Elastic constant C33, mean nearest-neighbour distance, minimum optical phonon frequency and Poisson's ratio of crystals of space group P3m1 that contain selenium

Each of the 8 crystals of space group P3m1 that contain selenium in the table was calculated with Stillinger-Weber in LAMMPS 22 Jul 2025, and the columns give the elastic constant C33, mean nearest-neighbour distance, minimum optical phonon frequency and Poisson's ratio that came out.

```
crystal       C33 (GPa)  mean nearest-neighbour distance (Å)  min. optical phonon at Γ (cm⁻¹)  Poisson's ratio
Cd4Hg2Te3Se3         82                               2.6748                               25           0.3035
Cd7HgSe8             99                               2.6203                               24           0.2667
Hg4Te3Se             69                               2.7326                               26           0.3459
Cd3Hg3Te4Se2         77                               2.7141                               22           0.3158
Cd5HgTe4Se2          79                               2.7098                               25           0.2993
Hg6SeS5             103                               2.5423                               25           0.3415
Zn5Hg3SeS7          128                               2.3874                               25           0.3487
Cd5HgSeS5           116                               2.5330                               37           0.2507
```

The highest elastic constant C33 belongs to Zn5Hg3SeS7 (128 GPa), the lowest elastic constant C33 to Hg4Te3Se (69 GPa). If you list the crystals by mean nearest-neighbour distance, the elastic constant C33 comes out in exactly the reverse order, for every crystal. Calculations of this kind do not tell us whether all of these crystals can actually be made. Some of them exist only on paper.